I computed volume per atom and density for 14 crystals that contain ruthenium with PBE, using Quantum ESPRESSO. The results are in the table. The mean atomic mass column comes straight from the formula. PBE tends to overestimate volumes slightly. As a result, its densities run slightly low.

\begin{tabular}{lrrr}
\hline
crystal & mean atomic mass (u) & volume per atom (Å³) & density (g/cm³) \\
\hline
RuP4 (P-1) & 45 & 15.8 & 4.7 \\
Ni3RuSi8 (Pm-3m) & 42 & 13.8 & 5.0 \\
Sr2ZrRuO6 (Pmna) & 46 & 13.3 & 5.8 \\
Al4NiCu2Ru (Cmmm) & 49 & 13.0 & 6.3 \\
Ba2TiRuO6 (P4/mmm) & 52 & 13.1 & 6.6 \\
Al2RhRu (P4/mmm) & 64 & 13.5 & 7.9 \\
RuPbO4 (Cmmm) & 62 & 13.0 & 7.9 \\
Al4NiPtRu2 (Pm) & 70 & 14.5 & 8.1 \\
NiPtRu2Si4 (Pm) & 71 & 13.7 & 8.6 \\
Ru2Mo2As3C (P3m1) & 79 & 14.3 & 9.2 \\
Cu3Ru (R-3m) & 73 & 12.6 & 9.6 \\
Ru3GaC (Pm-3m) & 77 & 13.0 & 9.9 \\
MnAlRu6 (P4/mmm) & 86 & 13.7 & 10.4 \\
IrRu4 (I4/mmm) & 119 & 14.0 & 14.2 \\
\hline
\end{tabular}

The density is highest for IrRu4, with 14.2 g/cm³, and lowest for RuP4, with 4.7 g/cm³. Where the density is higher, the mean atomic mass is mostly higher as well.

Ni3RuSi8 and RuP4 go against this. Ni3RuSi8 has the higher density (5.0 g/cm³ against 4.7 g/cm³), yet its mean atomic mass is lower: 42 u against 45 u. The heavier atoms of RuP4 do not make it the denser of the two. Its volume per atom is 15.8 Å³, compared with 13.8 Å³ for Ni3RuSi8, and this larger volume is what lowers its density.